# Longitudinal speed of sound and elastic constant C44 of crystals that contain tellurium

This table holds calculated values of the longitudinal speed of sound and elastic constant C44 for 6 crystals that contain tellurium. The calculations were done in VASP at the PBEsol level.

```
crystal             longitudinal speed of sound (km/s)  C44 (GPa)
CdHg2Te2Se (P3m1)                                 2.94         12
B2TeC (I-42d)                                     7.85        174
HgCdTe2 (P4/mmm)                                  3.18         16
HfTeS (F-43m)                                     3.06         21
In2CuAsTe2 (I-4m2)                                3.73         30
TaTe4 (P4/mcc)                                    2.89         11
```

Crystals with a higher elastic constant C44 mostly have a higher longitudinal speed of sound as well, although this is a tendency rather than a strict rule. Not every pair follows this. Although HfTeS has a higher elastic constant C44 than HgCdTe2 (21 GPa against 16 GPa), its longitudinal speed of sound is lower (3.06 km/s against 3.18 km/s).